## Calculated band gap, ionisation energy and electron affinity of films that contain silver

Here are 11 films that contain silver, each with its band gap, ionisation energy and electron affinity as calculated with HSE06@PBE in GPAW. The structures come from an earlier relaxation with PBE.

```
crystal          crystal structure    film  band gap (eV)  ionisation energy (eV)  electron affinity (eV)
AgSbTeSe(11-20)               P3m1   4.2 Å          2.384                   5.540                     3.2
Ba2AgSb(110)               Heusler  14.8 Å          0.593                   3.080                     2.5
AgIO4(110)                   I-42m   7.4 Å          2.163                   7.886                     5.7
SrAgSeF(100)                P4/nmm  10.5 Å          1.561                   4.461                     2.9
Ag2BrCl(11-20)                R-3m   4.1 Å          4.112                   7.570                     3.5
CsAgCl2(001)                  Cmcm   5.8 Å          4.347                   6.643                     2.3
BaAg2S2(11-20)               P-3m1   6.6 Å          2.139                   4.764                     2.6
LiAg3Cl4(100)                 C2/m   6.4 Å          3.422                   6.963                     3.5
Li2AgSb(100)                  Cmcm   8.1 Å          0.757                   3.715                     3.0
AlAgTeSe(010)                   Cc  13.2 Å          2.293                   6.029                     3.7
GaAgSe2(110)                 I-42d   6.4 Å          2.466                   6.448                     4.0
```

On the whole, the ionisation energy and the band gap rise together, though not in every case. Compare AgIO4(110) and CsAgCl2(001). The ionisation energy is 7.886 eV for AgIO4(110) and 6.643 eV for CsAgCl2(001), so AgIO4(110) has the higher ionisation energy. Still, its band gap of 2.163 eV is smaller than the 4.347 eV of CsAgCl2(001). The 3 crystals that contain chlorine have a mean band gap of 3.960 eV, the rest one of 1.794 eV.